The following table contains calculated values of band gap, electron affinity, mean nearest-neighbour distance and surface energy for 7 films with (110) faces. The calculations were carried out in VASP with PBEsol.

| crystal | crystal structure | film | band gap (eV) | electron affinity (eV) | mean nearest-neighbour distance (Å) | surface energy (J/m²) |
|---|---|---|---|---|---|---|
| BP(110) | zinc blende | 6.4 Å | 0.53 | 5.220 | 1.9082 | 2.2 |
| Mg4ZnO5(110) | I4/m | 4.7 Å | 1.91 | 2.785 | 1.9994 | 1.8 |
| CdO(110) | zinc blende | 10.8 Å | 0.43 | 5.376 | 2.1506 | 0.8 |
| AlCuSe2(110) | I-42d | 3.9 Å | 2.47 | 3.393 | 2.3419 | 0.4 |
| AlAgSe2(110) | I-42d | 8.4 Å | 1.73 | 4.048 | 2.4131 | 0.4 |
| HgTe(110) | zinc blende | 13.8 Å | 0.27 | 4.552 | 2.7754 | 0.2 |
| Sn2IF3(110) | Cmcm | 4.1 Å | 2.75 | 2.924 | 2.2888 | 0.1 |

As a rule, crystals with a larger electron affinity are seen to have a smaller band gap, although there are exceptions. The trend does not hold everywhere. Compared with HgTe(110), BP(110) has a larger electron affinity (5.220 eV against 4.552 eV), but its band gap is larger (0.53 eV against 0.27 eV). The band gap ranges from 0.27 eV for HgTe(110) to 2.75 eV for Sn2IF3(110).